**Films with (111) faces: calculated electron affinity, band gap and ionisation energy**

Below are the electron affinity, band gap and ionisation energy for 7 films with (111) faces. All values come from WC calculations that I ran in Quantum ESPRESSO.

| crystal | film | electron affinity (eV) | band gap (eV) | ionisation energy (eV) |
|---|---|---|---|---|
| Si3Cl(111) | 9 Å, H-capped, Cl at the surface | 4.84 | 0.82 | 5.7 |
| Sr3H4Br2(111) | 10 Å, Br at the surface | 4.62 | 1.86 | 6.5 |
| Si3F(111) | 9 Å, H-capped, F at the surface | 5.80 | 0.77 | 6.6 |
| Si3H(111) | 9 Å, H-capped, H at the surface | 3.79 | 1.01 | 4.8 |
| SrH2(111) | 10 Å, H at the surface | 2.51 | 1.44 | 4.0 |
| Si3Br(111) | 9 Å, H-capped, Br at the surface | 4.52 | 0.76 | 5.3 |
| Sr3H4Cl2(111) | 10 Å, Cl at the surface | 4.31 | 1.92 | 6.2 |

Of all entries, Si3F(111) shows the highest ionisation energy (6.6 eV), while SrH2(111) shows the lowest ionisation energy (4.0 eV). The data show a positive link between electron affinity and ionisation energy, although some crystals may not follow it. I find that Si3Cl(111) and Sr3H4Br2(111) break the tendency. Si3Cl(111) has the larger electron affinity (4.84 eV to 4.62 eV), while its ionisation energy, 5.7 eV, is lower than that of Sr3H4Br2(111), 6.5 eV.